**Density of states near the Fermi level, distance to the site's neighbours and change in volume per atom of point defects in crystals that contain tungsten**

The table below lists the density of states near the Fermi level, distance to the site's neighbours and change in volume per atom of 21 point defects in crystals that contain tungsten, all calculated with PBE in VASP.

| crystal | crystal structure | defect | DOS within 0.4 eV of the Fermi level (states/eV per atom) | mean distance to neighbours (Å) | change in volume (%) |
|---|---|---|---|---|---|
| Ni3W2Si | P6_3/mmc | 25% Nb | 1.060 | 2.812 | 1.616 |
| RuWN | P4/nmm | 25% C | 0.659 | 2.089 | 1.048 |
| Nb2W3Mo2 | Fmm2 | 12.5% Ta | 0.591 | 2.770 | 0.428 |
| W3Mo | R-3m | 20% Cr, +1% biaxial strain in the (0001) plane | 0.554 | 2.740 | -0.632 |
| WMoN2 | Pmm2 | 6.25% S | 0.552 | 2.346 | 2.755 |
| TiTa2WSi4 | Pmm2 | Sc-doped, cell of 32 atoms | 0.484 | 2.841 | 0.273 |
| TaW2Mo2N5 | P-6m2 | 20% C | 0.438 | 2.194 | 0.231 |
| WMo3N4 | P-3m1 | Bi-doped, cell of 32 atoms | 0.413 | 2.442 | 3.572 |
| WSiC2 | R3m | B-doped, cell of 28 atoms | 0.403 | 2.090 | 0.777 |
| Ta2W3N5 | P-6m2 | 6.67% C | 0.373 | 2.221 | 0.289 |
| TiWCN | P3m1 | 11.1% Zr | 0.322 | 2.272 | 1.366 |
| WB2 | P6_3/mmc | 4.17% Cl | 0.319 | 2.525 | 16.175 |
| TaWN2 | P-6m2 | 25% O | 0.311 | 2.458 | 15.405 |
| TaWCN | Pmm2 | 25% Bi | 0.286 | 2.423 | 5.212 |
| NbWCN | Pmm2 | 25% Bi | 0.266 | 2.434 | 6.342 |
| WMoSi2Ge2 | Amm2 | 25% Hf | 0.257 | 2.744 | 2.118 |
| Al10WMo | P312 | Cd-doped, cell of 36 atoms | 0.229 | 2.857 | 1.337 |
| WSi2 | I4/mmm | Zr-doped, cell of 27 atoms | 0.209 | 2.689 | 2.118 |
| Al5CuWMo | P4/mmm | Ta-doped, cell of 32 atoms | 0.196 | 2.819 | 0.762 |
| W2MoC3 | P-6m2 | P-doped, cell of 24 atoms | 0.172 | 2.323 | 3.430 |
| CrWB8 | C2/m | 4.17% C | 0.139 | 1.752 | -0.506 |

Among these crystals, Cd-doped Al10WMo has the largest distance to the site's neighbours, at 2.857 Å, while CrWB8 with 4.17% C has the smallest, at 1.752 Å. There is no evident connection here between the change in volume per atom and the distance to the site's neighbours. The crystals B-doped WSiC2 and Ta-doped Al5CuWMo have nearly the same change in volume per atom, 0.777 % and 0.762 %, yet their distances to the site's neighbours differ clearly, at 2.090 Å and 2.819 Å.